# Mean nearest-neighbour distance, transverse speed of sound, bulk modulus and longitudinal speed of sound of crystals that contain zirconium

The mean nearest-neighbour distance, transverse speed of sound, bulk modulus and longitudinal speed of sound of 13 crystals that contain zirconium are shown below. They were computed with UPET 0.3.1 at the PET-OMAD-S level.

```
crystal              mean nearest-neighbour distance (Å)  transverse speed of sound (km/s)  bulk modulus (GPa)  longitudinal speed of sound (km/s)
ZrHfV2Re2 (Pmma)                                   2.729                               1.9              181.41                               4.391
ZrHfIn2 (Pmc2_1)                                   2.842                               2.2              100.80                               4.173
ZrNbSiGe (Pmm2)                                    2.640                               2.5              130.77                               5.234
Zr3Al (Pm-3n)                                      2.820                               2.5               92.92                               4.875
ZrS (rock salt)                                    2.582                               2.8              135.48                               5.752
ZrNbSi2 (Pmmm)                                     2.655                               2.9              149.55                               6.004
Zr4Ag4Si3Ge5 (I4mm)                                2.702                               2.9              116.79                               5.196
ZrHfN2 (P3m1)                                      2.252                               3.7              235.34                               6.361
ZrHfN2 (Pmmn)                                      2.248                               3.7              234.83                               6.379
Zr3MoN4 (P-6m2)                                    2.207                               4.0              254.81                               7.302
Zr5SiN8 (F-43m)                                    2.008                               4.3              219.95                               7.950
ZrMoN2 (P3m1)                                      2.207                               4.3              281.37                               7.697
Zr6C5 (C2/m)                                       2.249                               4.4              160.31                               7.101
```

Zr5SiN8 has the highest longitudinal speed of sound in the table (7.950 km/s). The lowest belongs to ZrHfIn2 (4.173 km/s). Most crystals with a higher longitudinal speed of sound show a smaller mean nearest-neighbour distance. The tendency does not hold for Zr3Al and ZrHfV2Re2. The longitudinal speed of sound of Zr3Al is higher: 4.875 km/s against 4.391 km/s. But its mean nearest-neighbour distance is larger: 2.820 Å against 2.729 Å. Averaged over the 5 crystals that contain nitrogen, the longitudinal speed of sound is 7.138 km/s. Averaged over the others, it is 5.341 km/s.